## Calculated change in volume per atom and distance to the site's neighbours of point defects in crystals that contain yttrium

For 17 point defects in crystals that contain yttrium, the change in volume per atom and distance to the site's neighbours were obtained from MACE-MPA-0 calculations carried out with MACE, and the results are collected in the following table.

```
crystal,crystal structure,defect,change in volume (%),mean distance to neighbours (Å)
YHSe,P-6m2,"Sb-doped, cell of 24 atoms",2.550,3.0409
YAgAu4,F-43m,"Cd-doped, cell of 24 atoms",0.720,2.7705
Y2ScInN4,P2/m,"Zr-doped, cell of 32 atoms",-0.826,2.3142
YSc3B8,P6/mmm,"S-doped, cell of 24 atoms",3.473,1.9887
Y2PCl3,P4/mmm,"Ge-doped, cell of 24 atoms",1.109,2.8519
Y2Sc3Al2N7,R3m,14.3% Si,9.018,2.8584
Y2ScAlN4,R-3m,"Si-doped, cell of 32 atoms",8.467,2.5040
LuYSe2F2,R-3m,"Hf-doped, cell of 24 atoms",-2.299,2.6998
Y3SiBrN4,P-43m,"Sc-doped, cell of 36 atoms",-1.071,2.4612
CaY2Se4,spinel,"Sc-doped, cell of 28 atoms",-1.566,2.7714
Y2ScGaN4,R-3m,12.5% Ca,-0.108,2.4312
YSc3AlN5,Imm2,20% C,2.866,2.3383
YAl4N5,C2/m,"Hf-doped, cell of 60 atoms",1.819,2.1740
YTiSi,P4/nmm,25% Al,2.603,2.8945
YS2,C2/m,"Zr-doped, cell of 24 atoms",-1.953,2.6858
YNi5,P6/mmm,"Ca-doped, cell of 36 atoms",0.155,3.0546
Y4MgZnSe8,F-43m,"Sb-doped, cell of 28 atoms",1.674,2.9423
```

Of all the entries, Y2Sc3Al2N7 with 14.3% Si shows the largest change in volume per atom (9.018 %) and Hf-doped LuYSe2F2 the smallest (−2.299 %). Knowing the change in volume per atom of a crystal in the table gives little indication of its distance to the site's neighbours. For the 4 crystals that contain aluminium, the change in volume per atom averages 5.543 %. The other crystals have a mean value of 0.343 %.